Results for crystals that contain oxygen: formation energy, minimum optical phonon frequency and density

Calculations with SevenNet-l3i5 in SevenNet 0.13.0 provided the formation energy, minimum optical phonon frequency and density of the 9 crystals that contain oxygen collected in the following table.

| crystal | structure | formation energy (eV/atom) | min. optical phonon at Γ (cm⁻¹) | density (g/cm³) |
|---|---|---|---|---|
| NbBiSb2O10 | Pm | -1.3459 | -116.3 | 5.676 |
| Mg4Hg3O7 | R-3m | -1.5307 | -76.5 | 8.171 |
| Ca2LaRuO6 | R-3 | -2.3678 | 121.1 | 4.796 |
| Zr2GeO6 | I4/mmm | -2.4796 | -212.2 | 6.008 |
| Ta8Ag2O21 | C2/m | -2.5198 | 37.8 | 9.178 |
| SrZr2PbO6 | I-42m | -2.8254 | -96.8 | 6.560 |
| TiSiO4 | P2 | -2.8940 | 16.9 | 2.285 |
| YTiAl2O6 | R32 | -2.9644 | -251.5 | 4.789 |
| RbLaHf2O6 | P4/mmm | -3.2686 | -80.5 | 7.922 |

The density does not follow the minimum optical phonon frequency in any recognizable way across the crystals listed. The minimum optical phonon frequency ranges from -251.5 cm⁻¹ for YTiAl2O6 to 121.1 cm⁻¹ for Ca2LaRuO6.

In the table of phonon frequencies, a negative value denotes an imaginary frequency, which indicates that the structure is not stable in this form.